**Table of ionisation energy and effective electron mass for sheets that contain sulfur**

The table covers 8 sheets that contain sulfur. Its columns give the ionisation energy and effective electron mass. Every value comes from a calculation with PBEsol in VASP.

```
crystal	ionisation energy (eV)	electron mass (mₑ)
HgSbS3	6.18	0.4
InSiS3	6.33	0.3
GaIn3Se3S	5.99	0.2
In2SeS	6.17	0.2
CdBiS2Cl	5.91	0.2
Sb2SeS2	5.18	0.2
As4Se5S	5.27	0.1
BiSb3Te4S2	5.06	0.1
```

The ionisation energy ranges from 5.06 eV for BiSb3Te4S2 to 6.33 eV for InSiS3. In most pairs of crystals, the one with the larger effective electron mass also has the higher ionisation energy. HgSbS3 and InSiS3 break the tendency. With 0.4 mₑ, the effective electron mass of HgSbS3 is larger than the 0.3 mₑ of InSiS3. Its ionisation energy, 6.18 eV, is lower than the 6.33 eV of InSiS3.